# Crystals that contain selenium: density and volume per atom

We calculated the density and volume per atom of 9 crystals that contain selenium with GFN1-xTB, using tblite, and collected the results in the table below. We list the mean atomic mass for reference. It is taken from the formula rather than computed.

| crystal | structure | mean atomic mass (u) | density (g/cm³) | volume per atom (Å³) |
|---|---|---|---|---|
| PtSe2 | Pa-3 | 118 | 9.71 | 20.131 |
| Pt5Se4 | P2_1/c | 143 | 12.16 | 19.595 |
| ZrW3Se4S4 | P3m1 | 91 | 7.94 | 18.949 |
| Be4TeSe3 | P-43m | 50 | 4.57 | 18.195 |
| W4Se5S3 | P3m1 | 102 | 9.37 | 18.111 |
| WSeS | P3m1 | 98 | 9.14 | 17.857 |
| W4Se3S5 | Pm | 94 | 8.87 | 17.674 |
| W2SeS3 | Cm | 90 | 8.67 | 17.321 |
| Be4Se3S | P-43m | 38 | 3.87 | 16.356 |

Of all the crystals listed, PtSe2 has the largest volume per atom at 20.131 Å³, while Be4Se3S has the smallest at 16.356 Å³. The volume per atom and the mean atomic mass mostly move together here. A crystal with a larger volume per atom usually also has a higher mean atomic mass. The trend does not hold for Be4TeSe3 and W4Se3S5. The volume per atom is 18.195 Å³ for Be4TeSe3 and 17.674 Å³ for W4Se3S5, while the mean atomic mass is 50 u for Be4TeSe3, which is lower than the 94 u of W4Se3S5. The same happens with ZrW3Se4S4 and W4Se5S3. The volume per atom of ZrW3Se4S4, at 18.949 Å³, is larger than the 18.111 Å³ of W4Se5S3, but the mean atomic mass of ZrW3Se4S4 is lower, at 91 u against 102 u. Be4TeSe3 and W4Se5S3 have nearly the same volume per atom (18.195 Å³ and 18.111 Å³), but clearly different mean atomic masses: 50 u for Be4TeSe3 and 102 u for W4Se5S3.